The table below gives the band gaps of 11 crystals of two elements, which I calculated with WC in GPAW. Before these calculations, I relaxed all structures with PBEsol. The mean atomic mass needs no calculation. I derived it from the formula of each crystal.

| crystal | structure | mean atomic mass (u) | band gap (eV) |
|---|---|---|---|
| GeTe | P4/nmm | 100.1 | 0.2 |
| TaB | Cmcm | 95.9 | 0.0 |
| ZrAs | P6_3/mmc | 83.1 | 0.0 |
| TiZn3 | Fm-3m | 61.0 | 0.0 |
| CeO2 | fluorite | 57.4 | 2.0 |
| Cr3Ge | Pm-3n | 57.2 | 0.0 |
| RhO2 | rutile | 45.0 | 0.0 |
| Ga2O3 | R-3c | 37.5 | 2.7 |
| GeO2 | P6_222 | 34.9 | 3.2 |
| Si13Ge | Cm | 31.3 | 0.5 |
| Si3N4 | I-43d | 20.0 | 4.0 |

With mean atomic mass values of 57.4 u and 57.2 u, CeO2 and Cr3Ge are almost equal in this respect, yet their band gap differs clearly: 2.0 eV against 0.0 eV. Where the mean atomic mass is higher, the band gap tends to be smaller. The tendency does not hold for GeTe and TiZn3. Although GeTe has the higher mean atomic mass, 100.1 u compared with 61.0 u, its band gap of 0.2 eV is larger than the 0.0 eV of TiZn3. Another case I noted: the mean atomic mass of CeO2 is higher than that of RhO2 (57.4 u and 45.0 u), while its band gap, at 2.0 eV, is larger than the 0.0 eV I obtained for RhO2.